This table covers 13 crystals that contain lanthanum. The columns give entropy at 298 K, bulk modulus and mean nearest-neighbour distance, calculated with PBEsol in VASP.

```
crystal,entropy at 298 K (J/(K·mol of atoms)),bulk modulus (GPa),mean nearest-neighbour distance (Å)
LaPb3Te4 (Pm-3m),53.7,46.2,3.2328
LaCd (CsCl type),52.4,50.4,3.3416
LaI3 (P6_3/m),49.3,25.0,3.2733
LaY3 (Cu3Au type),47.6,38.6,3.5568
La2BiSb (P4/mmm),45.2,55.2,3.2511
LaPbS2 (P4/mmm),41.3,69.8,2.9278
LaYSe2 (P4/mmm),39.2,81.6,2.9341
La2SeS (P4/mmm),36.5,83.6,2.9577
La2AsP (P4/mmm),36.0,74.2,3.0220
La4SeS3 (Pm-3m),34.8,87.0,2.9304
La4AsP3 (Pm-3m),34.6,76.0,3.0052
LaRh2Si2 (I4/mmm),28.5,143.6,2.5546
La2O3 (R-3c),26.5,106.4,2.3841
```

Where the bulk modulus is higher, the entropy at 298 K is mostly lower. LaPb3Te4 and LaI3 break the trend. The bulk modulus is higher for LaPb3Te4 (46.2 GPa) than for LaI3 (25.0 GPa). The entropy at 298 K is higher for LaPb3Te4 (53.7 J/(K·mol of atoms)) than for LaI3 (49.3 J/(K·mol of atoms)). The bulk modulus is highest for LaRh2Si2 (143.6 GPa) and lowest for LaI3 (25.0 GPa).